Crystals of space group Amm2: mean nearest-neighbour distance, net spin moment per atom and density

Mean nearest-neighbour distance, net spin moment per atom and density, calculated with PBE in Quantum ESPRESSO 7.5, for 10 crystals of space group Amm2. Values are below. The mean atomic mass column comes from the formula, not from the calculations. These calculations do not show whether all of these crystals can be made. Some exist only on paper.

```
crystal      mean atomic mass (u)  mean nearest-neighbour distance (Å)  net moment per atom (μB)  density (g/cm³)
IrWO5                       65.15                                1.906                      0.00            8.091
Fe4O3F5                     30.53                                1.954                      0.04            4.441
SrCaIr2O6                   60.81                                2.107                      0.07            8.344
Al3CoCuRu                   50.75                                2.519                      0.07            6.560
Zr3VCN3                     47.33                                2.218                      0.10            6.800
Hf3VCN3                     80.06                                2.212                      0.12           11.774
MnFeS2O8                    25.24                                1.588                      0.75            3.395
Mn2SeSO8                    29.07                                1.665                      0.83            3.648
Mn3Fe2RuAs3                 66.93                                2.441                      1.42            8.101
Co5Ir                       81.15                                2.489                      1.44           11.609
```

Net spin moment per atom runs from 0.00 μB for IrWO5 up to 1.44 μB for Co5Ir. Checked net spin moment per atom against mean atomic mass. No clear relation in this set. Split the table. The 3 crystals that contain manganese have a mean net spin moment per atom of 1.00 μB. The remaining ones have 0.26 μB.